### Calculated surface energy and minimum direct gap of films that contain magnesium

The table lists the surface energy and minimum direct gap of 10 films that contain magnesium. All values were calculated with PBE in SIESTA.

| crystal | crystal structure | film | surface energy (J/m²) | minimum direct gap (eV) |
|---|---|---|---|---|
| MgZn3Te2S2(11-20) | P3m1 | 4.2 Å | 0.3 | 3.140 |
| MgTe(10-10) | wurtzite | 15.8 Å | 0.3 | 2.438 |
| Mg2SeS(11-20) | P3m1 | 6.2 Å | 0.5 | 3.084 |
| MgBe3O4(11-20) | P3m1 | 5.7 Å | 1.0 | 4.341 |
| Mg2ZnCdO4(010) | Amm2 | 12.0 Å | 1.0 | 1.157 |
| SrMgO2(001) | Pnma | 17.1 Å | 1.0 | 2.929 |
| MgTiN2(001) | Pnma | 7.1 Å | 1.5 | 1.676 |
| Mg3ZnO4(11-20) | R-3m | 6.0 Å | 2.1 | 1.472 |
| Mg2ZnO3(001) | Immm | 18.1 Å | 2.2 | 1.562 |
| MgZrN2(10-10) | R-3m | 4.7 Å | 2.5 | 0.413 |

Top of the range in minimum direct gap: MgBe3O4(11-20), 4.341 eV. Bottom: MgZrN2(10-10), 0.413 eV. A higher surface energy usually goes with a smaller minimum direct gap in this table. The trend fails for MgBe3O4(11-20) against MgTe(10-10). Surface energy: 1.0 J/m² and 0.3 J/m². Minimum direct gap: 4.341 eV and 2.438 eV. The minimum direct gap of MgBe3O4(11-20) is larger despite the higher surface energy.